The maximum gap near the Fermi level and substitution energy given here for 10 point defects in crystals that contain gallium were obtained by calculation, using r2SCAN as implemented in VASP 6.6.1.

| crystal | crystal structure | defect | max. gap near the Fermi level (eV) | substitution energy (eV) |
|---|---|---|---|---|
| AlGa3Sb4 | Amm2 | Sn-doped, cell of 32 atoms | 0.522 | 0.82 |
| MgGaInO4 | R3m | Sn-doped, cell of 28 atoms | 2.449 | 1.37 |
| GaInN2 | Cm | Ge-doped, cell of 36 atoms | 0.654 | 1.47 |
| AlGa3P4 | P-43m | Si-doped, cell of 32 atoms | 1.842 | 1.72 |
| GaCuO2 | Pna2_1 | S-doped, cell of 32 atoms | 0.234 | 1.73 |
| GaAlN2 | Cm | Ge-doped, cell of 36 atoms | 3.256 | 3.13 |
| ZnGa2O4 | spinel | Se-doped, cell of 28 atoms | 1.647 | 4.87 |
| GaBO3 | R-3c | Zn-doped, cell of 40 atoms | 4.078 | 6.49 |
| Al2GaInN4 | P-42m | Hg-doped, cell of 32 atoms | 1.319 | 6.81 |
| ScAlGaInO6 | R3 | Pb-doped, cell of 40 atoms | 1.494 | 7.80 |

Zn-doped GaBO3 has the largest maximum gap near the Fermi level in this set, 4.078 eV, while S-doped GaCuO2 has the smallest, 0.234 eV. Comparing the maximum gap near the Fermi level with the substitution energy across the table, no clear pattern appears.